Sheets that contain cadmium: ionisation energy, electron affinity and band gap

The table below lists the ionisation energy, electron affinity and band gap of 7 sheets that contain cadmium, as calculated with PBEsol in GPAW 26.7.0.

```json
[
  {"crystal": "CdMoSeO6", "ionisation energy (eV)": 8.417, "electron affinity (eV)": 5.1, "band gap (eV)": 3.345},
  {"crystal": "CaCdCl4", "ionisation energy (eV)": 7.996, "electron affinity (eV)": 3.9, "band gap (eV)": 4.118},
  {"crystal": "In2Cd2O5", "ionisation energy (eV)": 7.718, "electron affinity (eV)": 6.8, "band gap (eV)": 0.920},
  {"crystal": "CdGeBr4Cl2", "ionisation energy (eV)": 7.064, "electron affinity (eV)": 5.2, "band gap (eV)": 1.831},
  {"crystal": "MgCdICl3", "ionisation energy (eV)": 6.835, "electron affinity (eV)": 3.6, "band gap (eV)": 3.248},
  {"crystal": "CdNi2Cl6", "ionisation energy (eV)": 6.582, "electron affinity (eV)": 5.4, "band gap (eV)": 1.160},
  {"crystal": "MgCdI3Cl", "ionisation energy (eV)": 6.160, "electron affinity (eV)": 4.0, "band gap (eV)": 2.115}
]
```

- Of the crystals listed, CaCdCl4 has the largest band gap, at 4.118 eV, and In2Cd2O5 the smallest band gap, at 0.920 eV.
- The table shows a broad inverse tendency: where the band gap is larger, the electron affinity is usually smaller.
- CdMoSeO6 departs from this tendency. Its band gap is larger than that of MgCdICl3 (3.345 eV against 3.248 eV), yet its electron affinity is larger (5.1 eV against 3.6 eV).